## A table of change in volume per atom, distance to the site's neighbours, gap between filled and empty levels and substitution energy for arsenic-doped crystals that contain nitrogen

This table gathers 8 arsenic-doped crystals that contain nitrogen and gives the change in volume per atom, distance to the site's neighbours, gap between filled and empty levels and substitution energy of each, as r2SCAN predicts them in VASP 6.6.1.

| crystal | crystal structure | defect | change in volume (%) | mean distance to neighbours (Å) | gap between filled and empty levels (eV) | substitution energy (eV) |
|---|---|---|---|---|---|---|
| AlN | rock salt | As-doped, cell of 54 atoms | 4.320 | 2.2291 | 3.97 | 9.092 |
| ZnN2O6 | Pa-3 | As-doped, cell of 36 atoms | 3.743 | 1.6408 | 3.29 | -1.974 |
| AlGa5N6 | R3 | As-doped, cell of 48 atoms | 3.185 | 2.2614 | 2.18 | 3.409 |
| GaAlN2 | Cm | As-doped, cell of 24 atoms | 7.324 | 2.2437 | 1.77 | 4.870 |
| Mg2InSbN4 | Pmn2_1 | As-doped, cell of 32 atoms | -2.085 | 1.8257 | 1.70 | -0.500 |
| Ga2InN3 | R3 | As-doped, cell of 24 atoms | 5.865 | 2.3937 | 0.95 | 1.386 |
| InN | wurtzite | As-doped, cell of 36 atoms | 3.501 | 2.4998 | 0.00 | 1.034 |
| AlIn5N6 | P3m1 | As-doped, cell of 36 atoms | 3.672 | 2.4992 | 0.00 | 1.406 |

Among the crystals, 4 contain indium. Their mean gap between filled and empty levels is 0.66 eV, against 2.80 eV for all the others. The table shows an opposing tendency: a larger gap between filled and empty levels usually goes with a smaller distance to the site's neighbours. The trend does not hold for As-doped AlGa5N6 and As-doped Mg2InSbN4. The gap between filled and empty levels of As-doped AlGa5N6 (2.18 eV) exceeds that of As-doped Mg2InSbN4 (1.70 eV), while the distance to the site's neighbours of As-doped AlGa5N6 (2.2614 Å) is larger than the 1.8257 Å of As-doped Mg2InSbN4.

The defect energies apply to neutral defects and count atoms as exchanged with the pure elements.